Results for films that contain zirconium: calculated work function and mean nearest-neighbour distance

Listed below are the work function and mean nearest-neighbour distance of 11 films that contain zirconium, as obtained from calculations at the PBEsol level with the unnamed plane-wave code.

```
crystal            crystal structure                     film  work function (eV)  mean nearest-neighbour distance (Å)
ZrTa2C3(100)                  P2_1/m                    5.5 Å                 3.6                                 2.10
ZrTi2Si3(100)                      –  11 Å, Zr at the surface                 3.5                                 2.65
ZrPd7As2(100)                 I4/mmm                    4.0 Å                 4.7                                 2.51
Zr2CN(10-10)                    R-3m                    4.7 Å                 4.1                                 2.11
Zr4P4C(100)                   I4/mmm                    9.2 Å                 4.4                                 2.39
ZrRu(110)                  CsCl type                    9.1 Å                 4.3                                 2.72
ZrTaC2(010)                     C2/m                    4.8 Å                 3.8                                 2.18
ZrHf3O8(100)                    Cmmm                    3.4 Å                 5.9                                 2.04
ZrSi2Ge2SnN8(100)                  –  14 Å, Zr at the surface                 4.1                                 1.81
ZrAl3(100)                    I4/mmm                    8.0 Å                 4.3                                 2.81
ZrTiN(100)                      Cmmm                    6.9 Å                 3.6                                 2.10
```

Within this set, the work function offers no reliable guide to the mean nearest-neighbour distance.